Listed are 9 crystals of space group Pm that contain tellurium with their lattice parameter b, density and volume per atom, as calculated with PBE+D3(BJ) in GPAW 26.7.0. Unlike the other columns, the mean atomic mass comes from the formula alone.

```
crystal      b (Å)  mean atomic mass (u)  density (g/cm³)  volume per atom (Å³)
VWMo2Te8     3.462                   121              8.5                  23.7
Nb2Bi2TeSe7  3.678                   107              6.8                  26.2
W2Mo2Te7S    3.421                   124              8.7                  23.6
TaWMo2Te8    3.486                   131              9.0                  24.3
GaIn3Te4     4.251                   116              5.7                  33.4
W2Mo2Te5Se3  3.396                   120              8.7                  22.7
W2Mo2TeSe7   3.307                   103              8.4                  20.3
NbWMo2Te8    3.482                   124              8.5                  24.2
VW3Te6Se2    3.407                   127              9.2                  23.0
```

The order of the crystals by volume per atom is identical to their order by lattice parameter b. GaIn3Te4 has the largest lattice parameter b in the table, 4.251 Å. The smallest lattice parameter b, 3.307 Å, belongs to W2Mo2TeSe7.